# Results for crystals of three elements: band gaps

The table below lists the band gaps of 8 crystals of three elements, as they were calculated with LDA in Quantum ESPRESSO 7.5. The crystal structures had been relaxed beforehand with r2SCAN+rVV10. Unlike the other columns, the mean atomic mass was not calculated but taken from the chemical formula.

```
crystal  structure  band gap (eV)  mean atomic mass (u)
Ge2OF2        C2/m            3.0                 39.85
SnPb5O8        P-1            2.4                 91.62
GePb5O8        P-1            2.2                 88.33
SiPb5O8        P-1            2.1                 85.15
PdSiS3        C2/m            1.0                 46.14
Pb2TeSe     P2_1/m            0.5                155.24
ZrTiSe4       P2/m            0.0                 75.83
CdSn3O4       Amm2            0.0                 66.57
```

In this table, knowing the band gap of a crystal said little about its mean atomic mass. The series SiPb5O8 2.1 eV, GePb5O8 2.2 eV, SnPb5O8 2.4 eV showed a steady rise of the band gap as one element was replaced by the next one down its group.